**Maximum gap near the Fermi level, distance to the site's neighbours and change in volume per atom of point defects in crystals that contain antimony**

The table below lists 15 point defects in crystals that contain antimony with their maximum gap near the Fermi level, distance to the site's neighbours and change in volume per atom, all of them calculated with PBEsol in GPAW.

```
crystal      crystal structure                                                                 defect  max. gap near the Fermi level (eV)  mean distance to neighbours (Å)  change in volume (%)
Al2SbAs                    R3m                                                                 25% Si                                 0.4                             2.45                -3.365
Al5InSb6                  C222                                             Hg-doped, cell of 24 atoms                                 0.8                             2.77                 0.919
Ga3SbAs2                    Cm                                                               8.33% Be                                 0.2                             2.33                -2.744
AlIn2SbP2                 Imm2                                             Ge-doped, cell of 30 atoms                                 0.6                             2.54                -1.325
AlGa3Sb2As2              P-4m2                                                               8.33% Zn                                 0.3                             2.46                -0.396
Li3Sb                 P6_3/mmc                                             Pb-doped, cell of 24 atoms                                 0.6                             3.11                 2.033
AlSb                  wurtzite  Te-doped, −0.75% biaxial strain in the (0001) plane, cell of 36 atoms                                 1.0                             2.73                -0.556
Al4Sb3P                     Cm                                                               16.7% Te                                 0.5                             2.73                 0.188
Al3Ga2SbAs4                R3m                                             Zn-doped, cell of 30 atoms                                 0.3                             2.48                -0.581
Al2Ga2SbAs3               Pmm2                                             Se-doped, cell of 32 atoms                                 0.6                             2.57                -0.372
Al2GaIn2Sb5               Imm2                                                                 10% Sn                                 0.4                             2.64                -0.038
Cs3Sb2Cl9                 P321                                             Se-doped, cell of 28 atoms                                 1.6                             2.65                -0.372
AlGaSbAs                  Pmm2                                             Zn-doped, cell of 32 atoms                                 0.2                             2.52                -0.442
Al4GaSb5                  Imm2                                                                 20% Te                                 0.6                             2.73                 1.255
Na3Sb                 P6_3/mmc                                             Pb-doped, cell of 24 atoms                                 0.6                             3.36                 0.659
```

There is a tendency here: where the change in volume per atom is larger, the distance to the site's neighbours is usually larger too. Compare Se-doped Al2Ga2SbAs3 with Te-doped AlSb. The change in volume per atom is larger for Se-doped Al2Ga2SbAs3 (-0.372 % against -0.556 %), but the distance to the site's neighbours of Se-doped Al2Ga2SbAs3 is smaller (2.57 Å against 2.73 Å). Comparing AlGa3Sb2As2 with 8.33% Zn with Ge-doped AlIn2SbP2 gives another case that breaks the pattern, since AlGa3Sb2As2 with 8.33% Zn has the larger change in volume per atom, -0.396 % compared with -1.325 %, and yet its distance to the site's neighbours of 2.46 Å is smaller than the 2.54 Å of Ge-doped AlIn2SbP2.